### Calculated maximum atomic spin moment and density of states near the Fermi level for a set of point defects in crystals that contain iron

For 14 point defects in crystals that contain iron, the maximum atomic spin moment and density of states near the Fermi level listed in the table are results of calculations carried out with VASP at the r2SCAN level. All crystals were first relaxed at the PBEsol level, and these structures were then used throughout.

| crystal | crystal structure | defect | max. spin moment of an atom (μB) | DOS within 0.4 eV of the Fermi level (states/eV per atom) |
|---|---|---|---|---|
| Fe2As | P4/nmm | Zn-doped, cell of 24 atoms | 2.757 | 0.8 |
| Fe3Co2Pd | P4/mmm | 16.7% Pt | 3.085 | 0.6 |
| FePd | NiAs type | Fe vacancy, cell of 35 atoms | 3.181 | 0.8 |
| Fe7CoNi6 | P4/mmm | 16.7% Cu | 2.886 | 0.6 |
| Fe3CoNiPd | P4mm | 16.7% Al | 3.156 | 0.6 |
| SrFe2As2 | I4/mmm | As vacancy, cell of 24 atoms | 2.591 | 0.7 |
| FeCo | CsCl type | Be-doped, cell of 32 atoms | 2.970 | 0.4 |
| AlFe2B2 | Cmmm | 10% C | 1.631 | 0.2 |
| ScFe2 | P6_3/mmc | 12.5% Cu | 2.348 | 0.7 |
| Fe2CoNi | P4/mmm | 12.5% Ga | 2.801 | 0.8 |
| Fe2Co3Ag3 | P4mm | 25% Ni | 3.120 | 0.7 |
| Fe6NiPt | P4/mmm | Ni-on-Pt antisite, cell of 32 atoms | 2.977 | 0.7 |
| Fe2W | P6_3/mmc | 25% Hf | 2.408 | 0.9 |
| FeHO2 | Pnma | 6.25% N | 4.131 | 0.4 |

Of the crystals in the table, FeHO2 with 6.25% N has the largest maximum atomic spin moment, at 4.131 μB, while AlFe2B2 with 10% C has the smallest, at 1.631 μB. Within this table, the density of states near the Fermi level and the maximum atomic spin moment show no clear relation to each other.